**Films with (110) faces: electron affinity, minimum direct gap, mean nearest-neighbour distance and ionisation energy**

Here we collect 12 films with (110) faces. For each, the electron affinity, minimum direct gap, mean nearest-neighbour distance and ionisation energy were calculated with PBEsol, using GPAW 26.7.0.

```
crystal,crystal structure,film,electron affinity (eV),minimum direct gap (eV),mean nearest-neighbour distance (Å),ionisation energy (eV)
Zn2CdO3(110),Cmc2_1,10.1 Å,5.06,0.76,1.964,5.81
Ge2N2O(110),Cmc2_1,4.9 Å,4.72,2.17,1.776,6.65
InAs(110),zinc blende,6.5 Å,4.58,0.86,2.627,4.91
InAgSe2(110),I-42d,8.6 Å,4.55,1.06,2.553,5.61
SiTe2(110),I-42d,11.1 Å,4.50,0.97,2.463,5.46
TaBiO4(110),I4_1/amd,10.5 Å,4.36,3.11,1.922,7.38
Si3GeC2(110),C222_1,13.6 Å,4.25,0.64,2.003,4.77
GaAs(110),zinc blende,14.1 Å,4.23,0.90,2.452,4.93
Zn2CdS3(110),Cmc2_1,5.8 Å,3.70,2.36,2.298,6.05
KInS2(110),I-42d,10.1 Å,3.16,2.17,2.581,5.31
BaSrTe2(110),–,"10 Å, Sr at the surface",2.78,1.85,3.273,4.36
CsF(110),rock salt,17.1 Å,0.74,4.46,2.884,5.20
```

Among these crystals, TaBiO4(110) has the highest ionisation energy, at 7.38 eV, and BaSrTe2(110) the lowest ionisation energy, at 4.36 eV. Crystals with a higher ionisation energy mostly have a smaller mean nearest-neighbour distance, although this is a tendency rather than a strict rule. An exception appears with InAgSe2(110) and Si3GeC2(110). The mean nearest-neighbour distance of InAgSe2(110) is larger (2.553 Å, against 2.003 Å for Si3GeC2(110)), even though InAgSe2(110) has the higher ionisation energy (5.61 eV, against 4.77 eV). The 3 crystals that contain oxygen have a mean ionisation energy of 6.61 eV, while the others have a mean of 5.18 eV.